**Calculated band gaps of crystals that contain arsenic**

We start with 8 crystals that contain arsenic. Their band gaps were calculated with G0W0@PBE in VASP, and the table shows the results. The structures themselves come from an earlier relaxation with PBEsol, not from the method used for the properties. The mean atomic mass in the table is not a calculated result. It follows directly from the chemical formula.

| crystal | band gap (eV) | mean atomic mass (u) |
|---|---|---|
| Ga3InAs4 (P-4m2) | 0.848 | 78 |
| RbMg2AsSe (I-4m2) | 1.468 | 58 |
| Al3InAs2P2 (P-4m2) | 1.874 | 51 |
| Ga4As3P (P-43m) | 1.589 | 67 |
| Al3InAs3P (Cm) | 1.873 | 56 |
| Ga4InAs2P3 (P1) | 1.769 | 64 |
| Al2InAsP2 (P3m1) | 1.927 | 51 |
| Al3GaAs2P2 (P-4m2) | 2.070 | 45 |

Of all the crystals in the table, Al3GaAs2P2 has the largest band gap, at 2.070 eV, and Ga3InAs4 the smallest band gap, at 0.848 eV. If you sort the table by band gap, you will find that a larger band gap generally means a lower mean atomic mass. Ga4As3P and RbMg2AsSe are an example that does not fit. Although the band gap of Ga4As3P is larger (1.589 eV, versus 1.468 eV for RbMg2AsSe), its mean atomic mass is higher (67 u, versus 58 u).